**Crystals that contain hafnium: mean nearest-neighbour distance and minimum optical phonon frequency**

Below are mean nearest-neighbour distance and minimum optical phonon frequency of 17 crystals that contain hafnium. We calculated them with SevenNet at the SevenNet-l3i5 level.

| crystal | mean nearest-neighbour distance (Å) | min. optical phonon at Γ (cm⁻¹) |
|---|---|---|
| SrHfAl2O6 (R32) | 1.967 | −230.1 |
| CaHfRu2O6 (R32) | 2.031 | −228.5 |
| HfVO4 (I-4m2) | 1.986 | −198.8 |
| Ca3Zr2HfO9 (Cmmm) | 2.159 | −170.1 |
| HfWO5 (I4mm) | 1.896 | −167.0 |
| ZrHf2Pb3O9 (P4/mmm) | 2.252 | −119.6 |
| Sr2HfPbO6 (P4/mmm) | 2.256 | −77.2 |
| Zr2HfPb3O9 (Amm2) | 2.120 | −64.4 |
| Sr2HfSnN4 (C2/m) | 2.349 | −37.8 |
| La2Hf2O7 (Cmc2_1) | 2.122 | 34.5 |
| Sr3HfSnO7 (I4mm) | 2.191 | 47.6 |
| Ba3HfSn2O9 (P4/mmm) | 2.266 | 71.2 |
| Hf2SiGeO8 (Cmm2) | 1.889 | 108.7 |
| Hf3C2N (I4/mmm) | 2.294 | 111.6 |
| HfO2 (I4_1/amd) | 2.067 | 111.8 |
| HfSiGe2O8 (P2) | 1.837 | 113.4 |
| ZrHfGe2O8 (I-4m2) | 1.827 | 123.3 |

The highest minimum optical phonon frequency in the table belongs to ZrHfGe2O8, at 123.3 cm⁻¹. The lowest belongs to SrHfAl2O6, at −230.1 cm⁻¹. We see no clear pattern between minimum optical phonon frequency and mean nearest-neighbour distance in this set. Averaged over the 3 crystals that contain germanium, the minimum optical phonon frequency is 115.1 cm⁻¹. For the rest it is −65.5 cm⁻¹. The table follows the usual convention of writing imaginary phonon frequencies as negative values. A structure with such a frequency is not stable in this form.